### Computed surface energy and mean nearest-neighbour distance for a set of films that contain tantalum

For 8 films that contain tantalum, the surface energy and mean nearest-neighbour distance were calculated with PET-MAD-S 1.6 using UPET 0.3.1. The results are given in the table below.

```json
[
  {"crystal": "MgTa2O6(100)", "crystal structure": "P4_2/mnm", "film": "9.5 Å", "surface energy (J/m²)": 1.3, "mean nearest-neighbour distance (Å)": 1.92},
  {"crystal": "TaC(110)", "crystal structure": "zinc blende", "film": "8.5 Å", "surface energy (J/m²)": 2.5, "mean nearest-neighbour distance (Å)": 2.05},
  {"crystal": "TaWN2(100)", "crystal structure": "Imm2", "film": "8.8 Å", "surface energy (J/m²)": 2.4, "mean nearest-neighbour distance (Å)": 2.12},
  {"crystal": "TiTaNb2C4(110)", "crystal structure": "P4mm", "film": "6.6 Å", "surface energy (J/m²)": 1.7, "mean nearest-neighbour distance (Å)": 2.15},
  {"crystal": "TaNb5P6(010)", "crystal structure": "Imm2", "film": "5.0 Å", "surface energy (J/m²)": 2.7, "mean nearest-neighbour distance (Å)": 2.46},
  {"crystal": "TaNbGa6(010)", "crystal structure": "C2/m", "film": "7.7 Å", "surface energy (J/m²)": 1.6, "mean nearest-neighbour distance (Å)": 2.62},
  {"crystal": "TaWMo(010)", "crystal structure": "Fmm2", "film": "9.2 Å", "surface energy (J/m²)": 3.0, "mean nearest-neighbour distance (Å)": 2.69},
  {"crystal": "Ta2NbW5(100)", "crystal structure": "I4/mmm", "film": "9.0 Å", "surface energy (J/m²)": 3.1, "mean nearest-neighbour distance (Å)": 2.70}
]
```

Crystals with a higher surface energy generally had a larger mean nearest-neighbour distance, although the trend was not strict. Compared with TaNbGa6(010), TaC(110) had a higher surface energy (2.5 J/m² against 1.6 J/m²) but a smaller mean nearest-neighbour distance (2.05 Å against 2.62 Å), contrary to the trend. With 3.1 J/m², Ta2NbW5(100) showed the highest surface energy of all entries. At the other end, the surface energy of MgTa2O6(100) was 1.3 J/m².